# Crystals that contain chromium compared by shear modulus and elastic constant C13

This table covers 13 crystals that contain chromium. It shows shear modulus and elastic constant C13. Each value is a PET-OMat-S result from UPET 0.3.1.

```
crystal	structure	shear modulus (GPa)	C13 (GPa)
Rb4CrPtF12	R-3m	6.4	10.9
CrTeO6	P4mm	42.9	28.5
Mn3CrGe4	R3	84.5	66.4
MnCrP	P4/nmm	75.5	69.7
CrNiSb	P-62m	29.3	70.6
CrMoC	I-4m2	129.4	106.1
Cr3PO7	R3m	33.5	119.6
Nb2CrCo3	P6_3/mmc	96.8	123.8
CrMoB4	P-6m2	222.3	148.1
CrWN	P4/nmm	129.9	158.0
TiVCrN3	P3m1	131.4	174.2
TaCr3CN3	P3m1	182.9	198.1
Cr4W3MoN8	P-3m1	191.9	213.6
```

Crystals with a higher elastic constant C13 mostly have a higher shear modulus as well. The trend is not strict. Take Cr3PO7 and Mn3CrGe4. Cr3PO7 has the higher elastic constant C13, 119.6 GPa against 66.4 GPa. But its shear modulus is lower, 33.5 GPa against 84.5 GPa.

Whether each crystal can be made is a separate question. Calculations like these leave it open. Some of the crystals exist only on paper.